### Density of states near the Fermi level, net spin moment per atom and degree of spin polarisation near the Fermi level in a set of crystals that contain oxygen

For 8 crystals that contain oxygen, the density of states near the Fermi level, net spin moment per atom and degree of spin polarisation near the Fermi level were obtained from PBEsol calculations carried out with SIESTA 5.4.2, and the results are collected in the following table. The underlying structures are those obtained from an earlier relaxation with r2SCAN.

\begin{tabular}{lrrr}
\hline
crystal & DOS within 0.2 eV of the Fermi level (states/eV per atom) & net moment per atom (μB) & degree of spin polarisation (\%) \\
\hline
NbCrO4 (I-4m2) & 0.1 & 0.493 & 69 \\
Ba2AlOsO6 (Fm-3m) & 0.3 & 0.262 & 15 \\
Ba2Fe2Se2Cl2O (I4/mmm) & 0.4 & 0.889 & 100 \\
LaFeO3 (cubic perovskite) & 0.4 & 0.655 & 53 \\
BaSc2FeO6 (R-3) & 0.5 & 0.200 & 100 \\
CaSc2FeO6 (R-3) & 0.6 & 0.200 & 100 \\
BaY2FeO6 (R-3) & 0.6 & 0.200 & 100 \\
La2CoCuO6 (R-3) & 0.7 & 0.193 & 82 \\
\hline
\end{tabular}

The density of states near the Fermi level is highest for La2CoCuO6, with 0.7 states/eV per atom, and lowest for NbCrO4, with 0.1 states/eV per atom. As a rule, those crystals whose net spin moment per atom is larger have a density of states near the Fermi level that is lower. Not every crystal fits. Ba2Fe2Se2Cl2O has a larger net spin moment per atom than NbCrO4 (0.889 μB against 0.493 μB), but a higher density of states near the Fermi level (0.4 states/eV per atom against 0.1 states/eV per atom).